# Calculated energy above the bulk and ionisation energy of sheets that contain selenium

The values below are calculated, not measured. They give the energy above the bulk and ionisation energy of 7 sheets that contain selenium, from LDA runs in SIESTA.

| crystal | form | energy above the bulk (J/m²) | ionisation energy (eV) |
|---|---|---|---|
| PbSe | 2 layers | 0.47 | 4.6 |
| Sb2Te2Se | 2 layers | 0.43 | 5.4 |
| Bi2Te2Se | 2 layers | 0.36 | 5.3 |
| As2Se3 | 2 layers | 0.32 | 5.4 |
| WMoSe4 | 3 layers | 0.30 | 5.3 |
| GeSnSe2S2 | single layer | 0.25 | 5.9 |
| GaIn2Se3 | single layer | 0.23 | 6.1 |

In most cases, a crystal with a higher ionisation energy has a lower energy above the bulk. This is a tendency, not a law. Among the departures from this tendency is Sb2Te2Se. Its ionisation energy of 5.4 eV exceeds the 5.3 eV of WMoSe4, whereas its energy above the bulk (0.43 J/m²) is higher than the 0.30 J/m² found for WMoSe4.